## Calculated formation energy, mean nearest-neighbour distance and density of crystals of space group P4mm

The table contains 15 crystals of space group P4mm. For each crystal it shows the formation energy, mean nearest-neighbour distance and density, calculated with LDA in CP2K.

```
crystal,formation energy (eV/atom),mean nearest-neighbour distance (Å),density (g/cm³)
CoBiO3,-1.16,1.95,9.6
CuPbO2,-0.90,2.03,8.8
PbZrO3,-2.73,2.11,8.2
Mg2Tl3As3,-0.03,2.88,8.1
Ga2BiSb,0.06,2.81,7.8
CdSnO2,-1.06,2.18,6.7
GeSnTeSe,-0.20,2.76,6.2
Mg2In3As3,-0.01,2.91,6.0
GaInPI,-0.05,2.76,5.5
Y2ScAlN4,-1.89,2.10,5.3
ScNiO3,-2.15,1.88,5.0
CdCu3S4,-0.11,2.31,4.9
ScInPI,-0.72,2.80,4.6
RbTi2PC,-0.43,2.32,3.4
Mg3ZnO4,-2.04,1.98,2.9
```

Of all crystals in the table, Mg2In3As3 has the largest mean nearest-neighbour distance and ScNiO3 the smallest. In general, the formation energy is higher where the mean nearest-neighbour distance is larger, although there are exceptions. The tendency does not hold for PbZrO3 and CoBiO3. For PbZrO3, the mean nearest-neighbour distance is 2.11 Å and the formation energy is -2.73 eV/atom. For CoBiO3, they are 1.95 Å and -1.16 eV/atom. So PbZrO3 has the larger mean nearest-neighbour distance but the lower formation energy.